## Calculated maximum atomic spin moment and Fermi velocity of crystals that contain iron

For 8 crystals that contain iron, the maximum atomic spin moment and Fermi velocity were determined by calculation. The method was WC and the code was GPAW 26.7.0. The geometries used here were obtained from earlier relaxations with PBE. Values of the mean atomic mass are derived from the formula rather than from the calculations.

<table>
<tr><th>crystal</th><th>max. spin moment of an atom (μB)</th><th>mean Fermi velocity (×10⁵ m/s)</th><th>mean atomic mass (u)</th></tr>
<tr><td>Fe3Ni (Cu3Au type)</td><td>2.43</td><td>2.5</td><td>56.56</td></tr>
<tr><td>AlFe3 (Fm-3m)</td><td>2.36</td><td>2.5</td><td>48.63</td></tr>
<tr><td>AlFeCo2 (Heusler)</td><td>2.70</td><td>6.1</td><td>50.17</td></tr>
<tr><td>FeNi (CsCl type)</td><td>2.74</td><td>2.4</td><td>57.27</td></tr>
<tr><td>FePdRh2 (P4mm)</td><td>2.81</td><td>2.7</td><td>92.02</td></tr>
<tr><td>FeB (Cmcm)</td><td>1.37</td><td>2.7</td><td>33.33</td></tr>
<tr><td>FeCoAgPb (F-43m)</td><td>2.86</td><td>2.9</td><td>107.46</td></tr>
<tr><td>FeNi (R-3m)</td><td>2.47</td><td>3.5</td><td>57.27</td></tr>
</table>

A higher mean atomic mass is, for the most part, accompanied by a larger maximum atomic spin moment. Comparing Fe3Ni with AlFeCo2 illustrates a departure from the trend. With a mean atomic mass of 56.56 u against 50.17 u, Fe3Ni might be expected to follow the pattern, yet its maximum atomic spin moment of 2.43 μB is smaller than the 2.70 μB found for AlFeCo2. Values of the maximum atomic spin moment range from 1.37 μB for FeB to 2.86 μB for FeCoAgPb.